## Distance to the site's neighbours and change in volume per atom of point defects in crystals that contain selenium

For 11 point defects in crystals that contain selenium, we calculate the distance to the site's neighbours and change in volume per atom with optB88-vdW, running the calculations in SIESTA, and collect the results in the table below.

| crystal | crystal structure | defect | mean distance to neighbours (Å) | change in volume (%) |
|---|---|---|---|---|
| Bi5SbTe5Se4 | P3m1 | 8.33% I | 3.259 | 1.88 |
| NaLiCu2Se2 | P4mm | 25% Br | 3.196 | 13.99 |
| Sn4Se3S5 | P3m1 | 8.33% Bi | 2.887 | 0.56 |
| Cd6Se5S | P3m1 | Te-doped, cell of 36 atoms | 2.814 | 1.10 |
| HgSe | P3_221 | Te-doped, cell of 24 atoms | 2.781 | 1.70 |
| Sn2Se3S | P2_1/m | 25% In | 2.772 | −3.28 |
| Mo4Te2Se3S3 | P3m1 | 8.33% Sb | 2.723 | 3.03 |
| TiSnSe4 | P3m1 | Cl-doped, cell of 24 atoms | 2.662 | −0.34 |
| Ta2Mo2Se7S | P3m1 | 4.76% As | 2.567 | −0.34 |
| InAgSe2 | I-42d | 12.5% Zn | 2.552 | 0.00 |
| CrMoSe2S2 | P3m1 | 12.5% P | 2.431 | −1.69 |

The distance to the site's neighbours ranges from 2.431 Å for CrMoSe2S2 with 12.5% P up to 3.259 Å for Bi5SbTe5Se4 with 8.33% I. Crystals with a larger distance to the site's neighbours mostly have a larger change in volume per atom as well. The trend does not hold for Sn4Se3S5 with 8.33% Bi and Mo4Te2Se3S3 with 8.33% Sb. The distance to the site's neighbours of Sn4Se3S5 with 8.33% Bi (2.887 Å) exceeds that of Mo4Te2Se3S3 with 8.33% Sb (2.723 Å), while the change in volume per atom of Sn4Se3S5 with 8.33% Bi (0.56 %) is smaller than the 3.03 % of Mo4Te2Se3S3 with 8.33% Sb.